Below are the densities of states near the Fermi level of 14 crystals of space group P6_3/mmc. They were calculated, not measured. The method was PBE, and the program was VASP. The mean atomic mass was taken from the formula. The calculations do not affect it.

```
crystal  mean atomic mass (u)  DOS within 0.2 eV of the Fermi level (states/eV per atom)
Ru2B3                      47                                                        0.2
ReB2                       69                                                        0.2
K                          39                                                        0.8
SrPtAs                    119                                                        0.6
Co3Mo                      68                                                        0.8
NdO                        80                                                        2.5
Ga2GeC                     56                                                        0.2
InHgO2                     87                                                        0.4
Ni2Pd                      75                                                        2.0
Mg3Au                      67                                                        0.3
ScGaGe                     62                                                        0.6
ZnPd3                      96                                                        1.1
HfC                        95                                                        0.1
VN                         32                                                        0.4
```

In this table, the mean atomic mass does not follow the density of states near the Fermi level in any clear way. No crystal in the table exceeds the density of states near the Fermi level of NdO, which is 2.5 states/eV per atom. None falls below that of HfC, which is 0.1 states/eV per atom.